## Computed bulk modulus and volume per atom for a set of crystals that contain silicon

Listed below are 12 crystals that contain silicon with their bulk modulus and volume per atom, calculated in UPET at the PET-OMat-S level.

```
crystal     structure  bulk modulus (GPa)  volume per atom (Å³)
Ti6TaNbSi8       Fmmm                 139                15.051
Zr2Si3Pb         C2/m                 104                18.981
BaSi2          P4_332                  51                25.879
Ni2SiGe          P2_1                 144                12.333
CoNi2RuSi8       P4mm                 151                13.645
Ti3CoSi4           Pm                 149                14.067
Hf2SiGeO8       I-4m2                 209                11.412
Pd5Pt3Si8          Cm                 154                15.182
SiGe9           I-4m2                  58                23.530
VPt7Si5Ge3         Pm                 155                15.746
Ni2Pd2SiGe       P4mm                 170                13.329
TaSi3Ge2C2         Pm                 132                14.606
```

In most cases, a larger volume per atom goes with a lower bulk modulus. VPt7Si5Ge3 and Ni2SiGe depart from this tendency. The volume per atom of VPt7Si5Ge3 is larger (15.746 Å³ against 12.333 Å³), but its bulk modulus is higher (155 GPa against 144 GPa). The comparison of Pd5Pt3Si8 with Ti3CoSi4 gives a further exception. Although the volume per atom of Pd5Pt3Si8 is larger (15.182 Å³ against 14.067 Å³), its bulk modulus is higher than that of Ti3CoSi4 (154 GPa against 149 GPa). In the table, the volume per atom of BaSi2 (25.879 Å³) is the largest, and that of Hf2SiGeO8 (11.412 Å³) the smallest.